Volume per atom and density of crystals of space group I4mm that contain carbon

Using PBE in VASP, we calculated the volume per atom and density of 6 crystals of space group I4mm that contain carbon, and the results are listed below. The mean atomic mass is not a calculated result. It follows directly from the formula. As is usual for PBE, volumes run slightly large and densities therefore slightly low.

| crystal | mean atomic mass (u) | volume per atom (Å³) | density (g/cm³) |
|---|---|---|---|
| LiBC3 | 10.8 | 6.5 | 2.74 |
| PC | 21.5 | 9.4 | 3.80 |
| TiC | 29.9 | 10.2 | 4.89 |
| TaMo2C3 | 68.1 | 13.0 | 8.71 |
| ZrC | 51.6 | 13.2 | 6.47 |
| Mg3ZnC | 30.1 | 17.6 | 2.83 |

In most cases, the crystals with a higher density also show a higher mean atomic mass. Counterexample: PC, density 3.80 g/cm³, mean atomic mass 21.5 u, against Mg3ZnC, density 2.83 g/cm³, mean atomic mass 30.1 u. The density is higher for PC, the mean atomic mass lower. Comparing Mg3ZnC and PC, Mg3ZnC has heavier atoms but still ends up less dense. The roomier packing of Mg3ZnC (17.6 Å³ per atom, versus 9.4 Å³) is what does it, since density is mean atomic mass divided by volume per atom. For density, the extremes are TaMo2C3 (8.71 g/cm³), with the highest value, and LiBC3 (2.74 g/cm³), with the lowest value.